The table lists the calculated Young's modulus, minimum optical phonon frequency, density and mean nearest-neighbour distance of 8 crystals that contain scandium, obtained with SevenNet-l3i5 in SevenNet 0.13.0.

```
crystal,structure,Young's modulus (GPa),min. optical phonon at Γ (cm⁻¹),density (g/cm³),mean nearest-neighbour distance (Å)
YSc4InN6,C2,271,134.6,5.2,2.27
YSc4AlN6,C2,309,126.3,4.5,2.20
Sc2AlGaO6,P-6m2,223,120.9,4.3,1.96
ScAlIn2O6,R-3,206,107.5,5.7,2.00
ScZn2Al3O8,Cm,184,107.0,4.3,1.92
YSc4GaN6,C2,286,70.0,4.9,2.22
Sc2GaInO6,P-3m1,116,59.6,4.9,2.09
ScCu2IN2,I-4m2,80,52.7,6.2,2.17
```

A higher Young's modulus mostly goes with a higher minimum optical phonon frequency. YSc4GaN6 runs against this tendency: its Young's modulus is higher than that of Sc2AlGaO6 (286 GPa vs. 223 GPa), but its minimum optical phonon frequency is lower (70.0 cm⁻¹ vs. 120.9 cm⁻¹). In the series YSc4AlN6 126.3 cm⁻¹, YSc4GaN6 70.0 cm⁻¹, YSc4InN6 134.6 cm⁻¹, one element moves down its group, but the minimum optical phonon frequency does not change in one direction throughout. For the 4 crystals that contain aluminium, the mean minimum optical phonon frequency is 115.4 cm⁻¹, compared with 79.2 cm⁻¹ for the rest. Among these crystals, YSc4InN6 has the highest minimum optical phonon frequency, at 134.6 cm⁻¹, and ScCu2IN2 the lowest minimum optical phonon frequency, at 52.7 cm⁻¹.